Calculated degree of spin polarisation near the Fermi level and maximum atomic spin moment of crystals that contain zirconium

For 9 crystals that contain zirconium, the table shows the degree of spin polarisation near the Fermi level and maximum atomic spin moment. These were obtained from PBE calculations in VASP.

\begin{tabular}{lrr}
\hline
crystal & degree of spin polarisation (\%) & max. spin moment of an atom (μB) \\
\hline
ZrHfCrN3 (I4mm) & 5.0 & 2.7 \\
ZrTiCrN3 (I4mm) & 0.4 & 2.5 \\
ZrRuPb2O6 (I4/m) & 96.8 & 1.4 \\
Ba2ZrVO6 (P4/mmm) & 99.5 & 0.9 \\
ZrHfCo6B (P4mm) & 64.9 & 0.7 \\
Ca2ZrVS6 (P-3m1) & 53.6 & 0.6 \\
Zr2V3N5 (R-3m) & 5.2 & 0.5 \\
Zr2TiSe6 (Immm) & 62.5 & 0.5 \\
ZrCo3P2 (P6/mmm) & 30.9 & 0.3 \\
\hline
\end{tabular}

The maximum atomic spin moment ranges from 0.3 μB for ZrCo3P2 to 2.7 μB for ZrHfCrN3. The maximum atomic spin moment does not follow the degree of spin polarisation near the Fermi level in any clear way in this table.